### Films with (110) faces: surface energy, mean nearest-neighbour distance and work function from calculation

This table reports the surface energy, mean nearest-neighbour distance and work function of 10 films with (110) faces, calculated with PBE using VASP.

| crystal | crystal structure | film | surface energy (J/m²) | mean nearest-neighbour distance (Å) | work function (eV) |
|---|---|---|---|---|---|
| Au(110) | bcc | 7.0 Å | 0.78 | 2.86 | 5.2 |
| NiAu(110) | P4/mmm | 6.3 Å | 1.32 | 2.62 | 5.1 |
| Fe3Co2Pt(110) | P4/mmm | 5.9 Å | 2.22 | 2.46 | 4.9 |
| Co3Ir(110) | Cmc2_1 | 13.1 Å | 2.67 | 2.49 | 4.8 |
| MoB(110) | I4_1/amd | 5.5 Å | 2.78 | 2.05 | 4.7 |
| Ni(110) | fcc | 8.7 Å | 2.29 | 2.42 | 4.6 |
| In3Sn2(110) | C2/m | 4.6 Å | 0.39 | 3.10 | 4.2 |
| TiAl(110) | P4/mmm | 10.0 Å | 1.62 | 2.79 | 4.0 |
| In(110) | I4/mmm | 12.2 Å | 0.33 | 3.35 | 3.9 |
| HfCo(110) | CsCl type | 4.5 Å | 1.61 | 2.49 | 3.8 |

At the upper end of the range of mean nearest-neighbour distance lies In(110) with 3.35 Å, and at the lower end MoB(110) with 2.05 Å. Moving to entries with a larger mean nearest-neighbour distance, one usually finds that the surface energy is lower. One deviation concerns Co3Ir(110) and Fe3Co2Pt(110), where the mean nearest-neighbour distance is larger for Co3Ir(110) (2.49 Å, compared with 2.46 Å for Fe3Co2Pt(110)) but the surface energy of Co3Ir(110) (2.67 J/m²) is higher than that of Fe3Co2Pt(110) (2.22 J/m²).